**Volume per atom, density, effective hole mass and effective electron mass in crystals of space group Pmm2, calculated values**

Listed below are 15 crystals of space group Pmm2 with their volume per atom, density, effective hole mass and effective electron mass, all calculated in VASP with PBE.

| crystal | volume per atom (Å³) | density (g/cm³) | hole mass (mₑ) | electron mass (mₑ) |
|---|---|---|---|---|
| Al2In2SbAsP2 | 26.342 | 4.3 | 0.1 | 0.1 |
| Al3InSb2P2 | 26.521 | 3.9 | 0.2 | 0.1 |
| Zn3CdTeSe3 | 26.528 | 5.3 | 0.2 | 0.1 |
| Cs2Pb2I3Br3 | 48.040 | 4.5 | 0.2 | 0.3 |
| Al3In3AsP5 | 23.880 | 3.8 | 0.3 | 0.1 |
| Cs2Pb2I3Cl3 | 45.275 | 4.3 | 0.3 | 0.3 |
| Al4SbAs2P | 24.326 | 3.5 | 0.4 | 0.3 |
| Y2ScAlN4 | 14.537 | 4.4 | 0.4 | 0.5 |
| BaTiH2Se2 | 17.285 | 5.5 | 0.4 | 0.7 |
| Y2Sc3Al2InN8 | 11.896 | 5.2 | 0.4 | 0.3 |
| ZrHfPb2O6 | 14.736 | 8.8 | 0.6 | 0.3 |
| MgCd2SnSe4 | 33.785 | 4.2 | 0.8 | 0.3 |
| CsYSO | 30.667 | 3.7 | 0.9 | 0.5 |
| ZrHf2GeO8 | 11.171 | 8.0 | 1.4 | 0.4 |
| HfWO5 | 14.454 | 7.3 | 2.3 | 0.7 |

In most cases, a crystal with a larger effective electron mass also has a larger effective hole mass. Y2ScAlN4 has a larger effective electron mass than MgCd2SnSe4 (0.5 mₑ against 0.3 mₑ). Its effective hole mass, at 0.4 mₑ, is nevertheless smaller than the 0.8 mₑ of MgCd2SnSe4. The 3 crystals that contain hafnium have a mean effective hole mass of 1.4 mₑ. The others average 0.4 mₑ.